For this exercise we calculated the volume per atom and formation energy of 12 crystals of space group Amm2 that contain germanium with PBEsol, using Quantum ESPRESSO 7.5, and collected the results in the table. No calculation is behind the mean atomic mass. The formula of each crystal determines it.

```
crystal      volume per atom (Å³)  mean atomic mass (u)  formation energy (eV/atom)
AgAu2Ge                    17.076                143.61                       0.037
TiTaGe2                    16.087                 93.52                      -0.367
HfTiGe2                    16.913                 92.90                      -0.528
Ti2TaPd3Ge3                15.318                 90.43                      -0.649
La2Zn6Ge2Sn                19.488                 84.92                      -0.433
Ti2TaNi3Ge3                13.604                 74.52                      -0.626
TiNbGe2                    16.166                 71.51                      -0.411
SiGe7                      22.394                 67.06                       0.006
CdGeP2                     22.657                 61.75                       0.023
ZrTi9Ge6                   15.986                 59.86                      -0.792
Ti10SiGe5                  15.554                 54.37                      -0.786
ZnGeO3                     14.296                 37.20                      -1.574
```

The volume per atom is largest for CdGeP2, at 22.657 Å³, and smallest for Ti2TaNi3Ge3, at 13.604 Å³. Crystals with a larger volume per atom mostly have a higher formation energy as well, although this is a tendency rather than a strict rule. ZrTi9Ge6 and Ti2TaNi3Ge3 go against this. The volume per atom is larger for ZrTi9Ge6 (15.986 Å³) than for Ti2TaNi3Ge3 (13.604 Å³), whereas the formation energy of ZrTi9Ge6, -0.792 eV/atom, is lower than that of Ti2TaNi3Ge3, -0.626 eV/atom. One more exception: the volume per atom is larger for HfTiGe2 (16.913 Å³) than for TiTaGe2 (16.087 Å³), but the formation energy of HfTiGe2, -0.528 eV/atom, is lower than the -0.367 eV/atom found for TiTaGe2.